**Crystals that contain platinum, mean nearest-neighbour distance, density of states near the Fermi level and formation energy**

The table lists mean nearest-neighbour distance, density of states near the Fermi level and formation energy for 18 crystals that contain platinum, all calculated with r2SCAN-L in VASP.

| crystal | structure | mean nearest-neighbour distance (Å) | DOS within 0.2 eV of the Fermi level (states/eV per atom) | formation energy (eV/atom) |
|---|---|---|---|---|
| PtRu | P4/mmm | 2.73 | 1.465 | 0.0832 |
| AuPt3 | Cmmm | 2.83 | 1.218 | 0.0358 |
| Cu3AgPt2 | P3m1 | 2.63 | 0.373 | −0.0671 |
| Cu3Pt | I4/mmm | 2.61 | 0.335 | −0.1297 |
| V7Pt | Im-3m | 2.60 | 1.030 | −0.2053 |
| FePt | P4/mmm | 2.70 | 0.656 | −0.2254 |
| MnCoPtGe | F-43m | 2.63 | 0.319 | −0.2412 |
| TiCu4Pt | F-43m | 2.53 | 0.420 | −0.2646 |
| NbPt | CsCl type | 2.81 | 1.559 | −0.2649 |
| NbPt | R-3m | 2.86 | 0.797 | −0.3299 |
| Ta3Pt | Pm-3n | 2.67 | 1.165 | −0.3807 |
| NiPtSi2 | Pmc2_1 | 2.33 | 0.249 | −0.4777 |
| Pt4SiGe | P4/mmm | 2.50 | 0.273 | −0.5026 |
| TiPt | R-3m | 2.76 | 1.347 | −0.5561 |
| NbPt | Pmma | 2.80 | 0.865 | −0.6127 |
| Al4Ni3Pt | Cmmm | 2.51 | 0.384 | −0.7179 |
| Al3NiPtRu | P4mm | 2.55 | 0.295 | −0.7922 |
| TiPt | Pmma | 2.75 | 0.994 | −0.8997 |

Range of mean nearest-neighbour distance: from 2.33 Å for NiPtSi2 up to 2.86 Å for NbPt (R-3m). On the whole, crystals with a higher density of states near the Fermi level also have a larger mean nearest-neighbour distance, though not without exception. Against the trend, PtRu has a mean nearest-neighbour distance of 2.73 Å, smaller than the 2.86 Å of NbPt (R-3m), even though its density of states near the Fermi level of 1.465 states/eV per atom is higher than the 0.797 states/eV per atom of NbPt (R-3m).